# Calculated values: mean nearest-neighbour distance and formation energy of crystals that contain oxygen

The table below lists mean nearest-neighbour distance and formation energy for 6 crystals that contain oxygen, calculated with MACE-MPA-0 in MACE 0.3.16. The average atomic mass column is taken from the chemical formula, not computed.

| crystal | mean nearest-neighbour distance (Å) | formation energy (eV/atom) | mean atomic mass (u) |
|---|---|---|---|
| BaSrZrSnO6 (Pmmm) | 2.26 | -2.8542 | 53.09 |
| Ba4Ti3SnO12 (R3m) | 2.11 | -3.0032 | 50.18 |
| HfTeH2O6 (R-3) | 1.59 | -1.6800 | 40.41 |
| TaSbP2O10 (P4mm) | 1.76 | -1.6531 | 37.47 |
| GeO2 (P6_322) | 1.75 | -1.7648 | 34.88 |
| Mg4ZrSiO8 (C2/m) | 1.92 | -2.8986 | 24.61 |

In most cases, the crystal with the larger mean nearest-neighbour distance has the lower formation energy. BaSrZrSnO6 goes against this: its mean nearest-neighbour distance is larger than that of Ba4Ti3SnO12 (2.26 Å against 2.11 Å), yet its formation energy is higher (-2.8542 eV/atom against -3.0032 eV/atom). Of all entries, BaSrZrSnO6 has the largest mean nearest-neighbour distance, at 2.26 Å. HfTeH2O6 has the smallest, at 1.59 Å.